Data set of point defects in crystals that contain sulfur with gap between filled and empty levels and maximum atomic spin moment

The data set covers 7 point defects in crystals that contain sulfur. For each of them it gives the gap between filled and empty levels and maximum atomic spin moment, calculated with r2SCAN using GPAW 26.7.0. These calculations start from structures that had already been relaxed with PBEsol.

| crystal | crystal structure | defect | gap between filled and empty levels (eV) | max. spin moment of an atom (μB) |
|---|---|---|---|---|
| MnS | R-3m | B interstitial, cell of 29 atoms | 0.3 | 4.1 |
| CrCuS2 | R3m | 25% Co, +3% biaxial strain in the (0001) plane | 0.0 | 2.8 |
| NaH3SO5 | Cc | 10% N | 3.1 | 0.3 |
| HfSO | P2_13 | As-doped, cell of 24 atoms | 0.1 | 0.3 |
| Rb2GeS3 | C2/m | 16.7% Br | 0.5 | 0.2 |
| Ga4SeS3 | Pm | Ga interstitial, cell of 33 atoms | 0.3 | 0.2 |
| Ge2Se3S | C2 | B-doped, cell of 36 atoms | 0.0 | 0.1 |

Sorting the entries by gap between filled and empty levels does not put them in any recognisable order of maximum atomic spin moment.